For 15 crystals of space group Amm2, formation energy, density, density of states near the Fermi level and mean nearest-neighbour distance were computed using PBE in VASP, and the results are collected below.

```
crystal,formation energy (eV/atom),density (g/cm³),DOS within 0.2 eV of the Fermi level (states/eV per atom),mean nearest-neighbour distance (Å)
ZrHfSi4,-0.61,6.4,0.23,2.5775
Ga3Pt3BC,0.34,11.0,0.44,2.1980
YVCoCu,0.09,6.3,0.76,2.4104
W2Si3Ge,-0.21,10.3,0.13,2.6266
AlB3SbP3,0.16,3.7,0.17,2.0842
ZrHf3As3C,-0.91,9.8,0.38,2.4869
FeCoP,-0.52,7.4,0.53,2.2106
Ag2Au2SeO,0.03,8.9,0.08,2.2635
HfTiGe2,-0.45,8.7,0.46,2.6622
TaSi3Ge4,0.38,5.0,0.34,2.4457
NaLaHf2Te6,-0.78,5.9,0.14,2.8871
Ba2TiRuO6,-2.46,6.6,0.38,2.1388
Nb3Ru2C2N3,-0.29,8.5,0.43,2.1950
Ti3VCN3,-1.39,5.4,0.43,2.0980
BeCd2,0.28,6.7,0.26,2.5813
```

- Of all entries, TaSi3Ge4 has the highest formation energy (0.38 eV/atom) and Ba2TiRuO6 the lowest (-2.46 eV/atom).
- No clear relation between density of states near the Fermi level and formation energy shows up in this table.
- Splitting the table, the 3 crystals that contain titanium give a mean formation energy of -1.43 eV/atom, and the remaining ones -0.17 eV/atom.